Density, minimum direct gap, volume per atom and formation energy, crystals that contain sulfur

Table lists 8 crystals that contain sulfur with density, minimum direct gap, volume per atom and formation energy, calculated with LDA in SIESTA 5.4.2.

| crystal | structure | density (g/cm³) | minimum direct gap (eV) | volume per atom (Å³) | formation energy (eV/atom) |
|---|---|---|---|---|---|
| Cu2ZnSnS4 | I-4 | 4.80 | 0.27 | 19.00 | -0.6040 |
| Ca2MgS3 | P-3m1 | 2.77 | 3.16 | 20.06 | -2.2434 |
| MgZn2S3 | P3m1 | 3.46 | 2.45 | 20.11 | -1.0390 |
| InAgS2 | R3m | 5.67 | 0.65 | 21.00 | -0.5072 |
| Zn5Hg3SeS7 | P3m1 | 5.96 | 0.35 | 21.45 | -0.6201 |
| SnSeS | P2_1/m | 5.53 | 0.72 | 22.99 | -0.4891 |
| MgCd3Se2S2 | Cm | 4.79 | 1.20 | 25.29 | -0.7989 |
| MgCdTeS | R3m | 4.42 | 0.60 | 27.86 | -0.7576 |

Ca2MgS3 has the largest minimum direct gap in the table, 3.16 eV. Cu2ZnSnS4 has the smallest, 0.27 eV. Where the minimum direct gap is larger, the density is mostly lower. InAgS2 vs Cu2ZnSnS4: the minimum direct gap of InAgS2 is larger (0.65 eV vs 0.27 eV), its density higher (5.67 g/cm³ vs 4.80 g/cm³). Contrary to the trend. SnSeS against MgCdTeS is a further case. The minimum direct gap of SnSeS is larger (0.72 eV against 0.60 eV), while its density, at 5.53 g/cm³, is higher than the 4.42 g/cm³ found for MgCdTeS. Crystals that contain magnesium: 4, mean minimum direct gap 1.85 eV. All others: mean 0.50 eV.